Distance to the site's neighbours and substitution energy of point defects in crystals that contain nitrogen

PBE calculations in VASP 6.6.1 give the distance to the site's neighbours and substitution energy of the 12 point defects in crystals that contain nitrogen listed here.

```
crystal     crystal structure                                                             defect  mean distance to neighbours (Å)  substitution energy (eV)
GaInAsN                  P3m1                                         Si-doped, cell of 36 atoms                           1.7776                     -1.15
Ti5C2N3                  C2/m                                          W-doped, cell of 30 atoms                           2.1595                      2.03
HfTi2N3                 P-3m1                                         Zr-doped, cell of 24 atoms                           2.2476                      0.13
ScGaInN3                 P3m1                                         Hg-doped, cell of 24 atoms                           2.2961                      3.83
NbW2CN2                  P3m1                                         Hf-doped, cell of 24 atoms                           2.3046                     -0.55
Nb2MoCN2                P-6m2                                         In-doped, cell of 24 atoms                           2.3130                      3.82
Nb2WCN2                  P3m1                                          P-doped, cell of 24 atoms                           2.3419                      1.08
ZrHf3Nb2N6               P3m1                                          O-doped, cell of 36 atoms                           2.3504                     -1.20
YAl3N4                   C2/m                                         Cd-doped, cell of 32 atoms                           2.3673                      4.53
YScGaN3                  P3m1  S-doped, −3% biaxial strain in the (0001) plane, cell of 24 atoms                           2.4440                      1.51
Hf2CN                  P4/mmm                                         Cl-doped, cell of 32 atoms                           2.5241                      4.08
Hf5Si3N              P6_3/mcm                                         Ti-doped, cell of 36 atoms                           2.6968                     -0.33
```

At 4.53 eV, the substitution energy of Cd-doped YAl3N4 is the highest in the table. At -1.20 eV, that of O-doped ZrHf3Nb2N6 is the lowest. In this table, substitution energy and distance to the site's neighbours show no clear relation. Defect energies are for neutral defects, with atoms exchanged with the pure elements.